Table of volume per atom and formation energy for crystals of four elements

Below are calculated values of the volume per atom and formation energy for 7 crystals of four elements. The method is PBE+U, and the program is VASP.

| crystal | structure | volume per atom (Å³) | formation energy (eV/atom) |
|---|---|---|---|
| Sr2NiIrO6 | I4/m | 12.60 | -2.098 |
| MnCu2SnO4 | Pmn2_1 | 13.63 | -1.320 |
| RbVCdF6 | Imma | 17.95 | -2.975 |
| V3CrTl2O8 | C2/m | 13.26 | -1.971 |
| Sr2PrMn3O9 | C2/c | 11.78 | -2.653 |
| Na2La2Cr3O10 | Immm | 12.08 | -2.584 |
| NaNbCrO5 | C2/c | 13.78 | -2.465 |

Of all crystals in the table, RbVCdF6 has the largest volume per atom, at 17.95 Å³. The smallest volume per atom belongs to Sr2PrMn3O9, at 11.78 Å³. In this table, the formation energy and the volume per atom show no clear relation.